Listed are 11 crystals that contain zinc and their transverse speed of sound, density and Poisson's ratio. The calculations used PBEsol and were carried out in the unnamed plane-wave code.

\begin{tabular}{lrrrr}
\hline
crystal & structure & transverse speed of sound (km/s) & density (g/cm³) & Poisson's ratio \\
\hline
MnZnF6 & Fm-3m & 3.2 & 3.537 & 0.3317 \\
ZnP4 & P2\_1/c & 3.3 & 3.542 & 0.2688 \\
CaZnO2 & P3m1 & 2.4 & 3.967 & 0.3925 \\
ZnGeP2 & P-4m2 & 3.5 & 4.221 & 0.2481 \\
ZnAg2SnS4 & I-42m & 2.0 & 4.927 & 0.3696 \\
Zn2AlAgSe3S & Cm & 2.2 & 4.970 & 0.3357 \\
HfZn3Al3 & R-3m & 3.0 & 6.125 & 0.2455 \\
ZnCdO2 & P3m1 & 1.9 & 6.308 & 0.4051 \\
Ac2ZnGe & Heusler & 1.6 & 8.731 & 0.3134 \\
Zn2HgO3 & R-3m & 1.6 & 8.790 & 0.4239 \\
HfZn2 & cubic Laves & 2.5 & 10.860 & 0.2817 \\
\hline
\end{tabular}

Zn2HgO3 has the highest Poisson's ratio in the table, 0.4239. The lowest Poisson's ratio belongs to HfZn3Al3, at 0.2455. The Poisson's ratio mostly runs against the transverse speed of sound. A higher transverse speed of sound usually comes with a lower Poisson's ratio. CaZnO2 and Ac2ZnGe go against this. Although CaZnO2 has the higher transverse speed of sound of the two (2.4 km/s and 1.6 km/s), its Poisson's ratio of 0.3925 is higher than the 0.3134 of Ac2ZnGe.